The table below lists the heat capacity at 300 K and elastic constant C33 of 13 crystals of two elements, calculated with PET-OMAD-S in UPET. The mean atomic mass is not a result of the calculations. It follows directly from the chemical formula.

| crystal | isobaric heat capacity at 300 K (J/(K·mol of atoms)) | mean atomic mass (u) | C33 (GPa) |
|---|---|---|---|
| Si5Sn (I-4m2) | 21.04 | 43.19 | 111.23 |
| SrP (P-62m) | 23.76 | 59.30 | 86.83 |
| WMo3 (P4/mmm) | 23.55 | 117.92 | 434.32 |
| ZrH2 (I4/mmm) | 10.31 | 31.08 | 135.31 |
| VAl3 (I4/mmm) | 22.01 | 32.97 | 247.52 |
| TiS (NiAs type) | 22.02 | 39.96 | 288.96 |
| CuRu (WC type) | 24.02 | 82.31 | 355.90 |
| InSb (wurtzite) | 24.20 | 118.29 | 82.62 |
| Si7Sn (P-4m2) | 20.81 | 39.41 | 116.61 |
| AgRu3 (P4/mmm) | 24.20 | 102.77 | 329.14 |
| HfS (WC type) | 22.48 | 105.28 | 322.58 |
| Cd3Pd2 (P-3m1) | 25.11 | 110.01 | 198.95 |
| LiPd (WC type) | 22.30 | 56.68 | 145.66 |

Of the crystals in the table, WMo3 has the highest elastic constant C33 (434.32 GPa) and InSb the lowest elastic constant C33 (82.62 GPa). The heat capacity at 300 K and the elastic constant C33 do not appear to be related in any clear way for these crystals. Although the heat capacity at 300 K of TiS (22.02 J/(K·mol of atoms)) is almost equal to that of LiPd (22.30 J/(K·mol of atoms)), their elastic constants C33 differ clearly, at 288.96 GPa and 145.66 GPa.